**Formation energy, density and effective electron mass of crystals of space group P-6m2 from calculation**

We calculated the formation energy, density and effective electron mass of 9 crystals of space group P-6m2 using PBEsol as implemented in VASP 6.6.1, and the results are collected in the following table. The mean atomic mass is not a calculated result but follows directly from the chemical formula.

```
crystal     mean atomic mass (u)  formation energy (eV/atom)  density (g/cm³)  electron mass (mₑ)
KCdHCO3                     30.4                      -1.245            3.804               0.335
ScAlCu2O4                   32.9                      -2.230            4.842               0.648
Sc2ZnSnO6                   37.0                      -2.453            5.101               0.451
HfGeO4                      52.5                      -2.499            3.473               0.731
Zn2BrCl3                    52.8                      -0.871            3.595               0.218
KSr2AsCl2                   60.0                      -1.694            3.229               0.252
KSr2AsBr2                   74.8                      -1.617            3.737               0.214
RbSr2AsBr2                  82.6                      -1.617            3.989               0.204
KSr2AsI2                    90.5                      -1.460            4.061               0.219
```

In general, a higher mean atomic mass goes along with a smaller effective electron mass in this set. This trend does not hold for every pair, however. Of HfGeO4 and KCdHCO3, HfGeO4 has the higher mean atomic mass (52.5 u against 30.4 u), yet its effective electron mass (0.731 mₑ) is larger than that of KCdHCO3 (0.335 mₑ).